Computed distance to the site's neighbours, change in volume per atom and density of states near the Fermi level: indium-doped crystals

The table lists distance to the site's neighbours, change in volume per atom and density of states near the Fermi level for 11 indium-doped crystals, calculated with PBEsol in Quantum ESPRESSO.

| crystal | crystal structure | defect | mean distance to neighbours (Å) | change in volume (%) | DOS within 0.4 eV of the Fermi level (states/eV per atom) |
|---|---|---|---|---|---|
| Sr4LiMg | I422 | In-doped, cell of 24 atoms | 3.528 | -0.70 | 1.128 |
| BaCd11 | I4_1/amd | In-doped, cell of 24 atoms | 3.201 | 0.78 | 0.307 |
| Ta6SiGe | Pm-3 | In-doped, cell of 32 atoms | 2.951 | 1.60 | 0.902 |
| AuPd | P4/mmm | In-doped, cell of 32 atoms | 2.833 | 0.81 | 0.589 |
| Al3Cu2 | P-3m1 | In-doped, cell of 30 atoms | 2.824 | 4.41 | 0.306 |
| YAgAu4 | F-43m | In-doped, cell of 24 atoms | 2.716 | 0.93 | 0.451 |
| Al7CuRu8 | I4/mmm | In-doped, cell of 32 atoms | 2.646 | 1.55 | 0.839 |
| Mn2ZnS4 | spinel | In-doped, cell of 28 atoms | 2.436 | 2.12 | 0.591 |
| NbCrMo2N4 | P-6m2 | In-doped, cell of 32 atoms | 2.218 | 3.34 | 0.363 |
| MgGePb2N4 | I-4 | In-doped, cell of 32 atoms | 2.153 | 1.80 | 0.229 |
| BaLaCuBO5 | P4bm | In-doped, cell of 36 atoms | 2.069 | 2.85 | 0.045 |

Crystals whose distance to the site's neighbours is larger tend to have a smaller change in volume per atom. One case against the tendency is In-doped Al3Cu2 versus In-doped MgGePb2N4: distance to the site's neighbours 2.824 Å against 2.153 Å, but change in volume per atom 4.41 % against 1.80 %, so the change in volume per atom of In-doped Al3Cu2 is larger.